The formation energy, shear modulus and Debye temperature of crystals of space group C2/m

Using SevenNet-0 in SevenNet 0.13.0, we calculated the formation energy, shear modulus and Debye temperature of 14 crystals of space group C2/m, and the results are collected in the table below. The mean atomic mass in the table is not a calculated result, but follows directly from each formula.

```
crystal     formation energy (eV/atom)  mean atomic mass (u)  shear modulus (GPa)  elastic Debye temperature (K)
Fe3Ni2                           −0.01                 56.98                   50                            364
ZrHfW2C4                         −0.51                 85.68                   87                            394
Sr2SiN2Cl2                       −1.39                 43.18                   16                            268
Ti3CrN4                          −1.43                 31.45                  103                            679
Cd4SiSnO8                        −1.48                 51.74                   39                            347
YSc2Al2N5                        −1.49                 30.28                  104                            714
Sc6AlInN8                        −1.57                 32.72                  112                            712
AlInCu2O4                        −1.59                 41.61                   47                            419
ZrRuPb2O6                        −1.71                 70.27                   57                            360
ZrHf3Ti2N6                       −1.77                 67.21                  108                            492
MgGeO3                           −2.18                 28.99                   64                            570
LaLuCu2O4                        −2.40                 63.12                   25                            261
HfTi2TaO8                        −3.11                 48.60                   81                            504
Zr3Hf2O10                        −3.39                 52.71                   98                            527
```

No crystal in the table has a shear modulus above that of Sc6AlInN8, which comes to 112 GPa, and none falls below that of Sr2SiN2Cl2, at 16 GPa. The Debye temperature and the shear modulus move together for most of these crystals, a higher Debye temperature generally coming with a higher shear modulus. One pair that breaks the pattern is MgGeO3 and ZrHf3Ti2N6. Although MgGeO3 has a higher Debye temperature (570 K, compared with 492 K for ZrHf3Ti2N6), its shear modulus is lower (64 GPa, compared with 108 GPa). A further exception comes from AlInCu2O4 and ZrRuPb2O6. The Debye temperature of AlInCu2O4 is higher, 419 K compared with 360 K, but its shear modulus of 47 GPa is lower than the 57 GPa found for ZrRuPb2O6.